Outward shift of the neighbours and defect formation energy of point defects in crystals that contain tellurium

Listed below are 11 point defects in crystals that contain tellurium with their outward shift of the neighbours and defect formation energy, each worked out in VASP with LDA.

```
crystal      crystal structure                                                                                       defect  mean outward shift of neighbours (Å)  defect formation energy (eV)
Zn5CdTe3S3                P3m1                                             Te-on-S antisite (site 3 of 3), cell of 36 atoms                                 0.215                         0.763
Cd5HgTe6                  P3m1                                            Te-on-Cd antisite (site 5 of 5), cell of 36 atoms                                 0.173                         2.198
ScBiTeSeS                    –                            Se-on-S antisite (next to 2 Bi and 4 Sc), sheet, cell of 20 atoms                                 0.051                         0.386
CdHgTeSe                  P3m1                                                          Hg-on-Cd antisite, cell of 36 atoms                                 0.013                         0.515
Sb4Te3S3                  C2/m                                                   Sb vacancy (site 2 of 2), cell of 29 atoms                                 0.008                         1.526
Sb4Te3Se3                   Cm                                                   Se vacancy (site 3 of 3), cell of 29 atoms                                -0.064                         1.879
GeSb2Te3Se                   –                                                          Se vacancy, sheet, cell of 27 atoms                                -0.070                         1.766
Pb4Te3Se                  R-3m                                                                 Se vacancy, cell of 31 atoms                                -0.082                         2.294
VGaAg2Te4                  I-4                                                   Ag vacancy (site 2 of 2), cell of 31 atoms                                -0.206                         0.110
Cd3TeS2                   P3m1  Cd vacancy (next to 1 S and 3 Te), −3% biaxial strain in the (0001) plane, cell of 23 atoms                                -0.369                         1.064
Zn3CdHg2Te6               P3m1                                                   Hg vacancy (site 1 of 2), cell of 35 atoms                                -0.388                         0.990
```

Of all the crystals in the table, the Te-on-S antisite in Zn5CdTe3S3 has the largest outward shift of the neighbours at 0.215 Å, while the Hg vacancy in Zn3CdHg2Te6 has the smallest outward shift of the neighbours at -0.388 Å. We looked for a connection between the outward shift of the neighbours and the defect formation energy in these data, but there is no clear one. We treat the defects as neutral, with energies given for exchange of atoms with the pure elements.